We calculated the maximum lasting d-shell moment and maximum instantaneous d-shell moment of 11 crystals of space group P4/nmm. The method was PBEsol+DMFT, and the program was w2dynamics. The structures used here come from an earlier relaxation with PBEsol. DMFT describes the paramagnet at 600 K. Note one point about the mean atomic mass. It is taken from the formula, not calculated.

| crystal | max. lasting moment of a d shell (μB) | max. instantaneous moment of a d shell (μB) | mean atomic mass (u) |
|---|---|---|---|
| CoNiPt4 | 1.33 | 1.8 | 150 |
| BaMnAsF | 4.54 | 4.6 | 72 |
| RbMnBi | 3.93 | 4.0 | 116 |
| MnAlGe | 1.80 | 2.5 | 52 |
| LaNiPO | 0.05 | 1.0 | 61 |
| LaMnGe | 2.53 | 3.0 | 89 |
| TiMnCo4Sn2 | 3.55 | 3.7 | 72 |
| FeCoPtMo | 2.35 | 2.7 | 101 |
| CaMnAsF | 4.35 | 4.4 | 47 |
| CsMnSb | 4.68 | 4.7 | 103 |
| LaMnPO | 1.45 | 2.4 | 60 |

The maximum lasting d-shell moment ranges from 0.05 μB for LaNiPO to 4.68 μB for CsMnSb. Rank the crystals by maximum lasting d-shell moment, then by maximum instantaneous d-shell moment. The two rankings agree completely. Of the crystals here, 8 contain manganese. For them the mean maximum lasting d-shell moment is 3.35 μB, against 1.24 μB for the others.

These calculations do not show whether all of these crystals can be made. Some of them exist only on paper.